The following table gathers 8 sheets that contain iodine, together with their band gap and mean nearest-neighbour distance as calculated at the LDA level in CP2K.

\begin{tabular}{lrrr}
\hline
crystal & form & band gap (eV) & mean nearest-neighbour distance (Å) \\
\hline
CaSnI2F2 & 2 layers & 1.6 & 2.66 \\
CoNiAsI & 2 layers & 0.0 & 2.30 \\
TiAsI & single layer & 0.8 & 2.59 \\
Al2GeI2 & single layer & 0.0 & 2.72 \\
Ag2IBr & turned 180°, I over Ag & 1.1 & 2.73 \\
YCI & 2 layers & 0.0 & 2.22 \\
SbI3 & single layer & 2.1 & 3.01 \\
Ge2Sn2P2IBr & single layer & 1.0 & 2.58 \\
\hline
\end{tabular}

If you plot the band gap against the mean nearest-neighbour distance, most points follow a rising trend, so a larger mean nearest-neighbour distance usually means a larger band gap. Not every pair follows the trend. Compare Al2GeI2 and Ge2Sn2P2IBr: the mean nearest-neighbour distance is 2.72 Å for Al2GeI2 and 2.58 Å for Ge2Sn2P2IBr, while the band gap is 0.0 eV and 1.0 eV, so here the band gap is smaller for the crystal whose mean nearest-neighbour distance is larger. Al2GeI2 and Ag2IBr have nearly equal mean nearest-neighbour distances, 2.72 Å and 2.73 Å, yet quite different band gaps, 0.0 eV and 1.1 eV.